### Band gap and formation energy of crystals that contain selenium

The 9 crystals that contain selenium in the table are listed with their band gap and formation energy. These were obtained from calculations with PBEsol in Quantum ESPRESSO. The mean atomic mass comes from the formula alone, not from the calculations.

```
crystal     structure  band gap (eV)  mean atomic mass (u)  formation energy (eV/atom)
SrMgTeSe          R3m          1.808                 79.62                     -1.4172
La2TiFeSe6      Fm-3m          0.000                 85.54                     -1.1060
Mg5HgTeSe5       P3m1          0.522                 70.38                     -0.9633
Zn3Pb2SeS4       Imm2          0.295                 81.78                     -0.5368
SnPb4Se3S2       R-3m          0.000                124.85                     -0.5278
GaCuTeSe           Cc          0.213                 84.96                     -0.3253
MnCdTeSe           Cm          0.248                 93.48                     -0.2459
Zn3CdTe3Se     P4/mmm          0.000                 96.29                     -0.1934
Hg2SeS         Pmn2_1          0.000                128.05                     -0.1776
```

The highest formation energy belongs to Hg2SeS (-0.1776 eV/atom), the lowest formation energy to SrMgTeSe (-1.4172 eV/atom). Crystals with a higher mean atomic mass mostly have a higher formation energy as well. La2TiFeSe6 and Zn3Pb2SeS4 run against this tendency. La2TiFeSe6 has the higher mean atomic mass, 85.54 u against 81.78 u, but its formation energy, -1.1060 eV/atom, is lower than the -0.5368 eV/atom of Zn3Pb2SeS4. With mean atomic mass values of 85.54 u and 84.96 u, La2TiFeSe6 and GaCuTeSe are nearly alike in this respect, yet their formation energy is -1.1060 eV/atom and -0.3253 eV/atom, respectively. With PBEsol, calculated band gaps are as a rule smaller than the measured values.